Crystals of three elements: minimum direct gaps

The table lists the minimum direct gaps of 11 crystals of three elements, calculated with PBE0@PBE in GPAW 26.7.0. Before these runs, PBEsol relaxes each crystal structure. We take the mean atomic mass from the formula. It is not a calculation result.

| crystal | structure | mean atomic mass (u) | minimum direct gap (eV) |
|---|---|---|---|
| AlAsO4 | I-4 | 27.65 | 7.16 |
| SiGeO4 | C222_1 | 27.45 | 7.10 |
| CaMoS4 | I4_1/a | 44.04 | 2.09 |
| Cd2PI | R3m | 95.67 | 1.49 |
| MgWO4 | P2/c | 45.36 | 5.92 |
| AlInO3 | R32 | 37.96 | 5.24 |
| GaInS3 | R3c | 56.14 | 2.13 |
| Cd2SeS | P3m1 | 83.96 | 2.36 |
| CdSnO3 | R32 | 55.82 | 2.85 |
| GaInO3 | P6_3/mmc | 46.51 | 4.09 |
| LiTaO3 | R3c | 47.18 | 6.41 |

At 7.16 eV, the minimum direct gap of AlAsO4 is the largest in the set. Cd2PI has the smallest, 1.49 eV. A higher mean atomic mass usually goes with a smaller minimum direct gap in this set. Compare CdSnO3 and CaMoS4. The mean atomic mass of CdSnO3 is higher, 55.82 u against 44.04 u, yet its minimum direct gap of 2.85 eV is larger than the 2.09 eV of CaMoS4. Another exception involves LiTaO3 and AlInO3. LiTaO3 shows the higher mean atomic mass, 47.18 u versus 37.96 u, but its minimum direct gap of 6.41 eV is larger than the 5.24 eV of AlInO3. The 7 crystals that contain oxygen have a mean minimum direct gap of 5.54 eV, the others 2.02 eV.